Calculated volume per atom, density, Fermi velocity and density of states near the Fermi level for crystals of three elements

Here are the volume per atom, density, Fermi velocity and density of states near the Fermi level I got for 6 crystals of three elements. All values were calculated in VASP 6.6.1 with r2SCAN.

<table>
<tr><th>crystal</th><th>volume per atom (Å³)</th><th>density (g/cm³)</th><th>mean Fermi velocity (×10⁵ m/s)</th><th>DOS within 0.2 eV of the Fermi level (states/eV per atom)</th></tr>
<tr><td>HfWN2 (P4/mmm)</td><td>10.816</td><td>14.982</td><td>6.0</td><td>0.50</td></tr>
<tr><td>Co2RhW (P4/mmm)</td><td>12.404</td><td>13.541</td><td>3.3</td><td>0.46</td></tr>
<tr><td>MgNi2Sb (Heusler)</td><td>14.258</td><td>7.671</td><td>6.6</td><td>0.40</td></tr>
<tr><td>TiWGe (R3m)</td><td>16.014</td><td>10.519</td><td>3.3</td><td>0.85</td></tr>
<tr><td>LiIn2Ge (Heusler)</td><td>21.926</td><td>5.854</td><td>6.8</td><td>0.52</td></tr>
<tr><td>Cr2SbTe (P-6m2)</td><td>22.324</td><td>6.571</td><td>4.5</td><td>0.29</td></tr>
</table>

There was a general tendency for a larger volume per atom to go with a lower density. This did not hold for TiWGe compared with MgNi2Sb. With a larger volume per atom of 16.014 Å³ against 14.258 Å³, TiWGe still had a higher density, 10.519 g/cm³ against 7.671 g/cm³. Although the volume per atom was larger for TiWGe, its density was higher than that of MgNi2Sb. The mean atomic mass explained this: 101.45 u for TiWGe compared with 65.86 u for MgNi2Sb. Since density is that mass over the volume per atom, the heavier atoms outweighed the extra volume.